Computed Young's modulus, mean nearest-neighbour distance and Debye temperature for crystals of space group R3m

Listed below are Young's modulus, mean nearest-neighbour distance and Debye temperature of 14 crystals of space group R3m. Every value was calculated with PET-OMat-S using UPET 0.3.1.

```
crystal     Young's modulus (GPa)  mean nearest-neighbour distance (Å)  elastic Debye temperature (K)
ScAl2InN4                  315.29                                 2.15                            733
Si9Sn                      127.00                                 2.38                            505
Si7Ge3                     136.66                                 2.39                            497
TaNbCo9W                   303.84                                 2.49                            467
CoNi2Cu2                   201.11                                 2.48                            434
V2NiPtSi2                  151.64                                 2.38                            370
TaVC2                      148.19                                 2.00                            366
ZrNbSiC                    104.42                                 2.37                            337
MnCo2Pd2                   144.43                                 2.54                            335
Ta3WMo3                    222.02                                 2.75                            314
Li2CdSiGe2                  58.62                                 2.56                            285
Y2Pt2BiSb                  120.76                                 2.86                            246
Th2GdFe9                    84.98                                 2.61                            238
In5SbAs3P                   60.25                                 2.67                            226
```

ScAl2InN4 shows the highest Young's modulus here (315.29 GPa), Li2CdSiGe2 the lowest (58.62 GPa). As a rule, a higher Young's modulus goes with a higher Debye temperature in this table.

Against the trend, the Debye temperature of Ta3WMo3 (314 K) is lower than that of Si9Sn (505 K), even though the Young's modulus of Ta3WMo3 is higher, 222.02 GPa against 127.00 GPa. Taking the 3 crystals that contain tantalum as one group, their mean Young's modulus is 224.68 GPa, against 136.83 GPa for the rest.